## Work function, density of states near the Fermi level and surface energy of films that contain silicon: calculated values

The work function, density of states near the Fermi level and surface energy of 10 films that contain silicon were obtained from PBE calculations performed with Quantum ESPRESSO and are collected in the table.

| crystal | crystal structure | film | work function (eV) | DOS within 0.2 eV of the Fermi level (states/eV per atom) | surface energy (J/m²) |
|---|---|---|---|---|---|
| ZrSi(010) | Pnma | 7.6 Å | 3.534 | 0.47 | 1.79 |
| ZrTiSi2(100) | Pmn2_1 | 7.5 Å | 3.716 | 0.60 | 1.83 |
| Zr2Si3Ge(001) | C2/m | 7.4 Å | 4.235 | 0.37 | 1.31 |
| NiSi(001) | Pnma | 14.0 Å | 4.462 | 0.41 | 1.84 |
| Rh2SiGe(100) | Pmn2_1 | 8.0 Å | 4.691 | 0.61 | 1.52 |
| Ni2SiGe(110) | Pmm2 | 4.6 Å | 4.744 | 0.40 | 0.81 |
| NiPdSi2(010) | Pmn2_1 | 10.9 Å | 4.748 | 0.35 | 1.61 |
| NiIrSi2(100) | Pmn2_1 | 5.2 Å | 4.795 | 0.44 | 1.91 |
| PtIrSi2(010) | P2_1/m | 8.9 Å | 4.837 | 0.43 | 1.88 |
| Co2NiSiGe(11-20) | P-6m2 | 5.7 Å | 4.866 | 1.21 | 1.70 |

Among the crystals listed, the density of states near the Fermi level is highest for Co2NiSiGe(11-20), at 1.21 states/eV per atom, and lowest for NiPdSi2(010), at 0.35 states/eV per atom. The surface energy and the density of states near the Fermi level appear to be unrelated within this set.